## Elastic constant C12, formation energy and Poisson's ratio in crystals that contain lanthanum, computed values

Calculated values only: elastic constant C12, formation energy and Poisson's ratio of 6 crystals that contain lanthanum, obtained with VASP 6.6.1 at the PBE level.

```
crystal,structure,C12 (GPa),formation energy (eV/atom),Poisson's ratio
NaLaO2,I4_1/amd,91.19,-2.707,0.315
LaTlO3,cubic perovskite,76.29,-1.536,0.368
LaPtBi,half-Heusler,49.83,-1.045,0.317
La3Sn,Cu3Au type,32.09,-0.487,0.268
LaPb3,Cu3Au type,37.86,-0.453,0.309
Li2LaIn,Heusler,20.92,-0.331,0.220
```

Of all entries, Li2LaIn has the highest formation energy (−0.331 eV/atom) and NaLaO2 the lowest (−2.707 eV/atom). In general, the formation energy falls as the elastic constant C12 rises, with a few departures. LaPb3 and La3Sn go against this: LaPb3 has the higher elastic constant C12 (37.86 GPa against 32.09 GPa), yet its formation energy is higher, −0.453 eV/atom against −0.487 eV/atom.